## Calculated minimum optical phonon frequency, elastic constant C44, shear modulus and mean nearest-neighbour distance of crystals of space group F-43m

The table below lists the minimum optical phonon frequency, elastic constant C44, shear modulus and mean nearest-neighbour distance of 14 crystals of space group F-43m, calculated with MACE-MPA-0 in MACE 0.3.16.

| crystal | min. optical phonon at Γ (cm⁻¹) | C44 (GPa) | shear modulus (GPa) | mean nearest-neighbour distance (Å) |
|---|---|---|---|---|
| MgZnAl4O8 | 195.2 | 134.1 | 99 | 1.9382 |
| MgCr4O8 | 117.2 | 46.0 | 40 | 1.9636 |
| Mg4TiSnO8 | 149.2 | 85.6 | 70 | 1.9663 |
| MgAl4HgO8 | 114.2 | 97.1 | 71 | 1.9668 |
| MgZnGa4O8 | 121.2 | 100.8 | 72 | 2.0033 |
| ZnCuRh4O8 | 113.1 | 53.4 | 41 | 2.0397 |
| MgZnIn4O8 | 74.5 | 68.2 | 55 | 2.0943 |
| NiPdRh4S8 | 78.0 | 20.5 | 22 | 2.3020 |
| BeCoNiGe | 185.9 | 102.6 | 66 | 2.3866 |
| Fe2CoGe | 204.7 | 125.4 | 79 | 2.4870 |
| Fe2PtSi | 161.9 | 66.4 | 33 | 2.5569 |
| ErNi4Ag | 116.9 | 72.8 | 65 | 2.5918 |
| InNiCu2 | 132.2 | 73.6 | 25 | 2.6222 |
| LiNiRhBi | 109.7 | 43.8 | 16 | 2.7272 |

Crystals with a higher shear modulus tend to have a higher elastic constant C44 as well. The tendency does not hold for ZnCuRh4O8 and InNiCu2. Although the shear modulus of ZnCuRh4O8 is higher (41 GPa, compared with 25 GPa), its elastic constant C44 of 53.4 GPa is lower than the 73.6 GPa of InNiCu2. For MgZnAl4O8 99 GPa, MgZnGa4O8 72 GPa, MgZnIn4O8 55 GPa, which differ only by one element taken down its group, the shear modulus falls from each member to the next. Of the crystals in the table, MgZnAl4O8 has the highest shear modulus (99 GPa) and LiNiRhBi the lowest (16 GPa). Of the crystals in the table, 3 contain rhodium. Their mean shear modulus is 26 GPa, while that of the other crystals is 61 GPa.

Not all of the crystals considered need be obtainable in practice. Calculations of this kind do not decide the matter, and some exist only on paper.